**Table of surface energy, work function and density of states near the Fermi level for a set of films that contain titanium**

This report covers 9 films that contain titanium. Their surface energy, work function and density of states near the Fermi level were obtained from LDA calculations carried out in CP2K and are given in the following table.

| crystal | crystal structure | film | surface energy (J/m²) | work function (eV) | DOS within 0.2 eV of the Fermi level (states/eV per atom) |
|---|---|---|---|---|---|
| Ti2SiGe(100) | C2/m | 4.3 Å | 1.2 | 3.9 | 0.52 |
| TiMo2S4(010) | C2/m | 6.3 Å | 1.4 | 5.0 | 0.79 |
| Ti2SiGe3(100) | C2 | 4.3 Å | 1.5 | 4.6 | 0.72 |
| TiO(010) | C2/m | 6.1 Å | 1.6 | 2.9 | 0.41 |
| TiN(001) | rock salt | 10.6 Å | 1.8 | 3.2 | 0.40 |
| ZrTiN(100) | Pmn2_1 | 4.8 Å | 2.7 | 3.6 | 1.00 |
| TiMoSi4(110) | F222 | 8.1 Å | 2.7 | 4.5 | 0.50 |
| Ti2CO(11-20) | R-3m | 6.0 Å | 3.2 | 3.6 | 0.57 |
| TiMo3C2N2(11-20) | P-3m1 | 7.1 Å | 3.6 | 4.3 | 0.57 |

At the upper end of the range, TiMo3C2N2(11-20) reaches a surface energy of 3.6 J/m². At the lower end stands Ti2SiGe(100), with 1.2 J/m². The data do not show any evident connection between the work function and the surface energy.